## Density, mean nearest-neighbour distance, formation energy and lattice parameter c of crystals of the NiAs type that contain germanium

Here we look at 7 crystals of the NiAs type that contain germanium. For each one, the density, mean nearest-neighbour distance, formation energy and lattice parameter c were computed with PET-MAD-S 1.6, using UPET 0.3.1, and the results are collected in the table.

```
crystal  density (g/cm³)  mean nearest-neighbour distance (Å)  formation energy (eV/atom)   c (Å)
GeSn               6.473                               2.9071                       0.332  6.8892
TiGe               5.604                               2.6271                      -0.458  6.6724
GeS                4.326                               2.7220                      -0.118  6.5935
InGe               6.474                               2.8886                       0.264  6.3912
SiGe               4.713                               2.6082                       0.493  5.9772
GaGe               6.051                               2.6972                       0.254  5.8818
PdGe               8.761                               2.5777                      -0.337  5.4778
```

In this table, mean nearest-neighbour distance and lattice parameter c tend to move in the same direction, with a larger mean nearest-neighbour distance in most cases pairing with a larger lattice parameter c. The trend breaks for InGe and TiGe: InGe has a larger mean nearest-neighbour distance (2.8886 Å, against 2.6271 Å for TiGe), but the lattice parameter c of InGe is smaller, at 6.3912 Å against 6.6724 Å. Of all the crystals listed, GeSn has the largest lattice parameter c and PdGe the smallest lattice parameter c, with 6.8892 Å and 5.4778 Å.